Below are 6 crystals that contain zinc. For each, maximum zone-centre phonon frequency without LO shift, minimum direct gap and mean nearest-neighbour distance were computed with PW91 in SIESTA 5.4.2.

| crystal | max. phonon at Γ, no LO shift (cm⁻¹) | minimum direct gap (eV) | mean nearest-neighbour distance (Å) |
|---|---|---|---|
| ZnCdSe2 (R3m) | 204.4 | 0.70 | 2.546 |
| LiZnAlF6 (P312) | 539.2 | 5.97 | 1.886 |
| Zn2TeSe (P3m1) | 210.9 | 0.68 | 2.527 |
| Mg2ZnCdO4 (P4mm) | 554.6 | 1.95 | 2.124 |
| MgZnIn4O8 (F-43m) | 567.5 | 1.41 | 2.107 |
| ZnTe (wurtzite) | 188.4 | 1.37 | 2.665 |

Mean nearest-neighbour distance and maximum zone-centre phonon frequency without LO shift run in opposite directions, as a rule. A larger mean nearest-neighbour distance mostly comes with a lower maximum zone-centre phonon frequency without LO shift. Mg2ZnCdO4 and LiZnAlF6 go against this. Mg2ZnCdO4 has the larger mean nearest-neighbour distance (2.124 Å against 1.886 Å) but the higher maximum zone-centre phonon frequency without LO shift (554.6 cm⁻¹ against 539.2 cm⁻¹). The mean nearest-neighbour distance of ZnTe is the largest here, at 2.665 Å. That of LiZnAlF6 is the smallest, at 1.886 Å.